Below, 10 films that contain selenium are listed together with their minimum direct gap and mean nearest-neighbour distance. All values were obtained from calculations with PBEsol in Quantum ESPRESSO.

```json
[
  {"crystal": "Mg2SeS(11-20)", "crystal structure": "R-3m", "film": "9.4 Å", "minimum direct gap (eV)": 1.07, "mean nearest-neighbour distance (Å)": 2.5461},
  {"crystal": "Hg3SeS2(100)", "crystal structure": "I-4m2", "film": "6.3 Å", "minimum direct gap (eV)": 0.70, "mean nearest-neighbour distance (Å)": 2.5176},
  {"crystal": "ZrHfSe4(100)", "crystal structure": "I-4m2", "film": "10.5 Å", "minimum direct gap (eV)": 0.77, "mean nearest-neighbour distance (Å)": 2.5434},
  {"crystal": "Hg2SeS(110)", "crystal structure": "Pmc2_1", "film": "11.0 Å", "minimum direct gap (eV)": 0.40, "mean nearest-neighbour distance (Å)": 2.5188},
  {"crystal": "Pb3Se2S(001)", "crystal structure": "Immm", "film": "12.8 Å", "minimum direct gap (eV)": 0.75, "mean nearest-neighbour distance (Å)": 2.8469},
  {"crystal": "Cd5Te4Se(100)", "crystal structure": "I-4m2", "film": "4.5 Å", "minimum direct gap (eV)": 1.72, "mean nearest-neighbour distance (Å)": 2.6965},
  {"crystal": "Zn2SeS(10-10)", "crystal structure": "P6_3mc", "film": "10.1 Å", "minimum direct gap (eV)": 1.59, "mean nearest-neighbour distance (Å)": 2.2994},
  {"crystal": "CaSe(001)", "crystal structure": "rock salt", "film": "11.8 Å", "minimum direct gap (eV)": 2.05, "mean nearest-neighbour distance (Å)": 2.9015},
  {"crystal": "Zn3BeSeS3(11-20)", "crystal structure": "R3m", "film": "7.5 Å", "minimum direct gap (eV)": 2.61, "mean nearest-neighbour distance (Å)": 2.2052},
  {"crystal": "ZnCd3Se4(010)", "crystal structure": "Cm", "film": "6.3 Å", "minimum direct gap (eV)": 1.82, "mean nearest-neighbour distance (Å)": 2.5046}
]
```

The largest mean nearest-neighbour distance in the table is found for CaSe(001) (2.9015 Å), the smallest for Zn3BeSeS3(11-20) (2.2052 Å). In the present data, the mean nearest-neighbour distance and the minimum direct gap are not related in any evident way. Nearly equal mean nearest-neighbour distance (2.5188 Å for Hg2SeS(110), 2.5046 Å for ZnCd3Se4(010)) does not imply similar minimum direct gap here, as the values of 0.40 eV and 1.82 eV show.